# A table of minimum direct gaps for crystals that contain arsenic

For 18 crystals that contain arsenic we calculated the minimum direct gaps with PBE+D3(BJ), using CP2K, and the results are collected in the table below. All structures were relaxed with PBE before these calculations. The mean atomic mass is not a result of the calculations but follows directly from the formula.

| crystal | structure | mean atomic mass (u) | minimum direct gap (eV) |
|---|---|---|---|
| Mg2As2O7 | C2/m | 28 | 2.93 |
| Al2GaAsN2 | P2_1 | 38 | 2.01 |
| Al3Ga2As2P3 | R3m | 46 | 1.19 |
| Al3SbAsP | Imm2 | 51 | 1.14 |
| Al2Ga3As3P2 | R3m | 55 | 0.88 |
| Al4GaAs5 | R3m | 55 | 1.13 |
| Al4SbAs3 | P-43m | 57 | 0.74 |
| Al4Sb2AsP | P-42m | 57 | 0.65 |
| Al8GaInAs10 | Cm | 57 | 1.17 |
| Al2InAs2P | Imm2 | 58 | 1.10 |
| GaCuAsCl | I2_12_12_1 | 61 | 0.30 |
| Ga2In3AsP4 | R3m | 68 | 0.28 |
| Al2Ga2InAs5 | Cm | 68 | 0.49 |
| AlGa5As6 | P3m1 | 69 | 0.26 |
| Ga8As7P | Cm | 70 | 0.27 |
| AlGaInAs3 | Imm2 | 73 | 0.27 |
| AlGaSbAs | Cm | 73 | 0.32 |
| Ba3AlAs3 | Cmce | 95 | 0.72 |

The minimum direct gap is largest for Mg2As2O7 (2.93 eV) and smallest for AlGa5As6 (0.26 eV). There is a general tendency for the minimum direct gap to be smaller where the mean atomic mass is higher. A counterexample is Ba3AlAs3, whose mean atomic mass (95 u) is higher than that of Ga2In3AsP4 (68 u) but whose minimum direct gap (0.72 eV) is larger than the value for Ga2In3AsP4 (0.28 eV). Calculations of this kind leave open whether every crystal here can be made, and some of them exist only on paper.